Calculated Fermi velocity and density of states near the Fermi level of crystals of space group P4mm

This table covers 10 crystals of space group P4mm. Their Fermi velocity and density of states near the Fermi level were obtained from calculations with PBE in FLEUR MaX-R8.1. The geometries used here come from an earlier relaxation with PBEsol. Mean atomic masses in the table follow from the formulas and are not outputs of the calculations.

| crystal | mean Fermi velocity (×10⁵ m/s) | mean atomic mass (u) | DOS within 0.2 eV of the Fermi level (states/eV per atom) |
|---|---|---|---|
| LiZnAl | 9.1 | 33.10 | 0.35 |
| Ti2CuRu | 2.8 | 65.09 | 0.91 |
| NiPdSiGe | 6.3 | 66.46 | 0.30 |
| ZnAlCd | 10.5 | 68.26 | 0.28 |
| ZnAlIn | 9.7 | 69.06 | 0.36 |
| TiMoGe2 | 5.1 | 72.27 | 0.47 |
| AlCoNiRe | 2.7 | 82.70 | 0.78 |
| ZrTaZnPd | 3.4 | 110.99 | 0.98 |
| ZnPdRuPb | 4.8 | 120.02 | 0.42 |
| ZrTaZnIr | 3.5 | 132.44 | 0.81 |

Of all entries, the highest density of states near the Fermi level belongs to ZrTaZnPd (0.98 states/eV per atom) and the lowest density of states near the Fermi level to ZnAlCd (0.28 states/eV per atom). In most pairs of crystals, the one whose Fermi velocity is higher has the lower density of states near the Fermi level. Take ZnAlIn and NiPdSiGe. The Fermi velocity of ZnAlIn is higher, 9.7 ×10⁵ m/s against 6.3 ×10⁵ m/s, but its density of states near the Fermi level, 0.36 states/eV per atom, is higher than that of NiPdSiGe, 0.30 states/eV per atom.